Calculated density, Young's modulus and elastic constant C12 of crystals that contain titanium

The table lists the density, Young's modulus and elastic constant C12 of 19 crystals that contain titanium, calculated with SevenNet-l3i5 in SevenNet 0.13.0. Whether each of these crystals can be prepared is not determined by such calculations. Some are known only as theoretical structures.

```
crystal         structure  density (g/cm³)  Young's modulus (GPa)  C12 (GPa)
Hf2TiCN2             P3m1             10.8                  332.6        165
TiWGe                I4mm             10.8                  189.3        179
TiTa2V2C5          I4/mmm              9.2                  420.7        262
HfTi4N5              R-3m              7.3                  348.4        183
TiMoN2               R-3m              7.2                  194.9        306
La2TiRuO6          P4/mmm              6.9                  108.7        199
TiNiGe       half-Heusler              6.7                  144.8        133
ZrTiO2                P-6              6.2                  220.1        170
Ti3Mo3Si2C4          P3m1              6.1                  208.2        145
Ti5Se4               I4/m              5.5                   90.0         75
TiN             rock salt              5.4                  362.3        181
TiCoSi       half-Heusler              5.3                  123.4        159
NaLaTiO4             I4mm              4.9                  147.3         64
ZrTiGe2O6          P4/mmm              4.8                  164.8        161
Ti6VSiC4            P-6m2              4.7                  208.9        134
Ca2ZrTiO6          P4/mmm              4.0                  222.0        138
TiAlN2              P-4m2              3.7                  184.4        112
Mg2ZrTiO6          P4/mmm              3.7                  179.8        162
Ti2Al3               R-3m              3.5                   34.7         73
```

A higher elastic constant C12 tends to accompany a higher density, though not in every case. Mg2ZrTiO6 and Ti5Se4 are one exception. Mg2ZrTiO6 has the higher elastic constant C12 of the two, 162 GPa compared with 75 GPa, while its density, 3.7 g/cm³, is lower than that of Ti5Se4, 5.5 g/cm³.

The tendency is also not followed by ZrTiGe2O6 relative to TiNiGe: with a higher elastic constant C12 (161 GPa as opposed to 133 GPa), ZrTiGe2O6 has a lower density (4.8 g/cm³ as opposed to 6.7 g/cm³). TiWGe and TiN differ little in elastic constant C12, 179 GPa compared with 181 GPa, but considerably in density, 10.8 g/cm³ compared with 5.4 g/cm³.